Computed band gaps across crystals of two elements

Calculations with PBE0 in VASP gave the band gaps shown here. The set covers 14 crystals of two elements. The input structures had been relaxed with PBEsol first. The mean atomic mass is not a calculated result. It follows from the formula.

| crystal | mean atomic mass (u) | band gap (eV) |
|---|---|---|
| AgI (wurtzite) | 117 | 3.2 |
| CaI2 (Pnnm) | 98 | 5.3 |
| Hf3N4 (Fd-3m) | 84 | 2.6 |
| CaTe (rock salt) | 84 | 2.9 |
| HfO2 (fluorite) | 70 | 6.2 |
| CaBr2 (Pnnm) | 67 | 6.7 |
| CeO2 (fluorite) | 57 | 4.4 |
| CaCl2 (Pnnm) | 37 | 7.8 |
| GeO2 (C2/c) | 35 | 6.3 |
| GeO2 (rutile) | 35 | 4.3 |
| ScF3 (ReO3 type) | 25 | 9.6 |
| BP (wurtzite) | 21 | 2.4 |
| BeS (zinc blende) | 21 | 4.8 |
| KH (rock salt) | 20 | 5.3 |

Top of the range in band gap: ScF3, 9.6 eV. Bottom: BP, 2.4 eV. The mean atomic mass and the band gap show no clear relation in this table. CaCl2 7.8 eV, CaBr2 6.7 eV, CaI2 5.3 eV. Here one element moves down its group, and the band gap falls each time.